### Crystals of four elements: band gap, effective electron mass and effective hole mass

We ran r2SCAN+D4 calculations in VASP for 16 crystals of four elements, and the table gives their band gap, effective electron mass and effective hole mass. These calculations start from structures that had already been relaxed with r2SCAN+D3(BJ). The mean atomic mass is fixed by the chemical formula rather than computed.

| crystal | band gap (eV) | mean atomic mass (u) | electron mass (mₑ) | hole mass (mₑ) |
|---|---|---|---|---|
| Bi5SbTe8S (Cm) | 0.766 | 147.97 | 0.16 | 0.396 |
| Bi3SbTe4S2 (Cm) | 0.555 | 132.32 | 0.14 | 0.192 |
| BiSb3Te5Se (Cm) | 0.322 | 129.12 | 0.14 | 0.109 |
| BaSrTl4O4 (P2/m) | 1.712 | 110.65 | 0.32 | 0.617 |
| Bi5SbTe2S7 (Cm) | 0.669 | 109.75 | 0.19 | 0.486 |
| Sb2TeSeS (R3m) | 0.752 | 96.43 | 0.14 | 0.596 |
| Ga3In3Te2Se4 (Cm) | 0.904 | 93.73 | 0.14 | 0.273 |
| In4TeSeS2 (Cm) | 1.003 | 91.25 | 0.16 | 0.312 |
| GaIn3Se3S (Cm) | 0.950 | 85.39 | 0.15 | 0.296 |
| Ga4Te2SeS (Cm) | 0.887 | 80.64 | 0.22 | 0.353 |
| Ga5In3Se6S2 (P3m1) | 1.220 | 76.94 | 0.15 | 0.352 |
| GaInSeS (Cm) | 1.551 | 73.89 | 0.27 | 0.335 |
| La2SeCl2F2 (R-3m) | 3.069 | 66.53 | 0.90 | 1.001 |
| Na4SrTe2F2 (P4/mmm) | 0.899 | 52.53 | 0.45 | 1.017 |
| AlGa2BN4 (Pmm2) | 2.661 | 29.16 | 0.30 | 1.486 |
| BaP2H4O4 (Ccce) | 5.527 | 24.30 | 0.72 | 1.511 |

Of all entries, BaP2H4O4 has the largest band gap (5.527 eV) and BiSb3Te5Se the smallest band gap (0.322 eV). There is a tendency for the mean atomic mass to be lower in crystals whose band gap is larger. Compare BaSrTl4O4 with Ga4Te2SeS. With 1.712 eV, BaSrTl4O4 has a larger band gap than Ga4Te2SeS (0.887 eV), and still its mean atomic mass of 110.65 u is higher than that of Ga4Te2SeS, which is 80.64 u. With a band gap of 0.766 eV for Bi5SbTe8S and 0.752 eV for Sb2TeSeS, the two are close in band gap. Their mean atomic masses, 147.97 u and 96.43 u, are clearly apart. For the 9 crystals that contain tellurium, the mean band gap is 0.751 eV. For all other crystals it is 2.384 eV.